Table of effective electron mass and formation energy for crystals of space group Cm

For 16 crystals of space group Cm, the effective electron mass and formation energy given here come from PBEsol calculations run in VASP.

```
crystal,electron mass (mₑ),formation energy (eV/atom)
Ga4InSb2P3,0.043,-0.214
AlIn4P5,0.082,-0.272
Zn3In3As2PTe3,0.034,-0.290
Al5GaSbAs3P2,0.314,-0.362
GaAlAs2,0.074,-0.364
Zn3Al3As2PS3,0.176,-0.647
MgCd4HgSeS5,0.112,-0.657
YAlGaInN4,0.188,-0.791
Mg6Te5Se,0.187,-0.880
YAl2InN4,0.221,-0.991
GaAlN2,0.242,-1.068
Na3AgH4O4,0.411,-1.130
Mg5Se2S3,0.222,-1.329
MgZnGeO4,0.287,-1.863
Mg2Zn2CdO5,0.211,-1.865
Rb3TaNb2O9,0.699,-2.613
```

In general, the effective electron mass is smaller where the formation energy is higher. Al5GaSbAs3P2 and Mg6Te5Se go against this tendency: Al5GaSbAs3P2 has the higher formation energy (-0.362 eV/atom against -0.880 eV/atom), yet its effective electron mass is larger (0.314 mₑ against 0.187 mₑ).